For 9 crystals that contain nickel, the mean nearest-neighbour distance, density and Fermi velocity were calculated with PBEsol, using VASP. The results are collected in the following table.

| crystal | structure | mean nearest-neighbour distance (Å) | density (g/cm³) | mean Fermi velocity (×10⁵ m/s) |
|---|---|---|---|---|
| AlCoNi | half-Heusler | 2.3488 | 6.018 | 1.67 |
| MnCoNi2 | Pmmm | 2.4383 | 9.013 | 2.13 |
| InNi3 | Pmmm | 2.4790 | 9.603 | 2.27 |
| VNi2 | Immm | 2.4869 | 8.478 | 3.50 |
| ZnFeNi2 | Pmmm | 2.4758 | 8.856 | 3.69 |
| CrNiTe2 | P-3m1 | 2.6630 | 8.033 | 3.91 |
| Zr2NiPt | P4/mmm | 2.7911 | 10.615 | 4.00 |
| NiCuPdSb | Pmmm | 2.6565 | 10.269 | 4.47 |
| Ni2SiGe | Heusler | 2.4851 | 7.663 | 6.35 |

The mean nearest-neighbour distance ranged from 2.3488 Å for AlCoNi to 2.7911 Å for Zr2NiPt. Where the Fermi velocity was higher, the mean nearest-neighbour distance was mostly larger too. One exception was Ni2SiGe: its Fermi velocity was higher than that of CrNiTe2 (6.35 ×10⁵ m/s against 3.91 ×10⁵ m/s), yet its mean nearest-neighbour distance, 2.4851 Å, was smaller than the 2.6630 Å of CrNiTe2.